This table covers 18 crystals that contain selenium. Their volume per atom, minimum direct gap and density were obtained from calculations with LDA in CP2K 2026.2.

| crystal | structure | volume per atom (Å³) | minimum direct gap (eV) | density (g/cm³) |
|---|---|---|---|---|
| Pb5Te3Se2 | C2/m | 30.1 | 0.251 | 8.707 |
| SbAsTeSe2 | R3m | 25.2 | 0.235 | 6.361 |
| ZnPbTeSe | R3m | 31.8 | 1.174 | 6.246 |
| Cd4Te3Se | Pmm2 | 32.0 | 0.451 | 5.920 |
| MgPbSe2 | R3m | 27.7 | 1.707 | 5.844 |
| In4TeSe2S | P3m1 | 28.8 | 0.175 | 5.593 |
| GaInSe2 | P-3m1 | 26.0 | 0.341 | 5.463 |
| GaInSe2 | P-6m2 | 26.0 | 0.405 | 5.462 |
| La2Se3 | R-3m | 31.3 | 2.029 | 5.458 |
| Ga7InTe3Se5 | P3m1 | 26.4 | 0.199 | 5.422 |
| Zn3Se2S | Imm2 | 20.7 | 1.415 | 5.155 |
| Ga8Se7S | Pm | 23.3 | 0.798 | 5.088 |
| ZnAl2Se4 | spinel | 20.6 | 1.609 | 5.024 |
| MgSe | rock salt | 20.2 | 2.346 | 4.253 |
| Mg3HgSe2S2 | P3m1 | 24.7 | 0.921 | 4.163 |
| Mg2TeSe | I-42d | 29.3 | 2.115 | 3.618 |
| Ca2TeSe | R3m | 37.2 | 2.547 | 3.198 |
| Al2SeS | P6_3mc | 22.4 | 2.250 | 3.059 |

Crystals with a larger minimum direct gap generally have a lower density. ZnPbTeSe has a larger minimum direct gap than Ga7InTe3Se5 (1.174 eV against 0.199 eV), yet its density is higher, at 6.246 g/cm³ against 5.422 g/cm³.

The tendency is also broken by MgPbSe2 and Ga8Se7S, since the larger minimum direct gap belongs to MgPbSe2 (1.707 eV, against 0.798 eV for Ga8Se7S) while MgPbSe2 has the higher density (5.844 g/cm³, against 5.088 g/cm³). Averaged over the 3 crystals that contain lead, the density is 6.932 g/cm³, compared with 4.882 g/cm³ for the remaining entries. The density ranges from 3.059 g/cm³ for Al2SeS to 8.707 g/cm³ for Pb5Te3Se2.

The results say nothing about whether all of these crystals can be produced, and some are purely hypothetical.